## Computed densities of states near the Fermi level for a set of crystals of space group I4/mmm

Using FLEUR at the LDA level, the densities of states near the Fermi level were computed for 12 crystals of space group I4/mmm, and the table below reports them. These calculations start from structures relaxed in a preceding step with PBEsol. No calculation is needed for the mean atomic mass, since it follows from the formula alone.

| crystal | mean atomic mass (u) | DOS within 0.2 eV of the Fermi level (states/eV per atom) |
|---|---|---|
| LaScPb | 130.4 | 1.6 |
| Nb7V | 87.7 | 1.5 |
| LaScSn | 100.9 | 1.5 |
| LaScGe | 85.5 | 1.3 |
| LaScSi | 70.7 | 1.3 |
| Hf2Pd | 154.5 | 0.6 |
| ZrCo2Si2 | 53.1 | 0.5 |
| SrCo2Si2 | 52.3 | 0.5 |
| LaCo2B2 | 55.7 | 0.4 |
| SrAg2Si2 | 71.9 | 0.3 |
| P2TeO2 | 44.3 | 0.2 |
| NaZn2Ge2 | 59.8 | 0.2 |

Averaged over the 4 crystals that contain scandium, the density of states near the Fermi level is 1.4 states/eV per atom. For the rest of the table the mean is 0.5 states/eV per atom. As a broad tendency, the crystals with a higher density of states near the Fermi level are also the ones with a higher mean atomic mass, though not in every case. The tendency does not hold for Nb7V and Hf2Pd. Here the crystal with the higher density of states near the Fermi level is Nb7V (1.5 states/eV per atom against 0.6 states/eV per atom), but the mean atomic mass of Nb7V (87.7 u) is lower than that of Hf2Pd (154.5 u).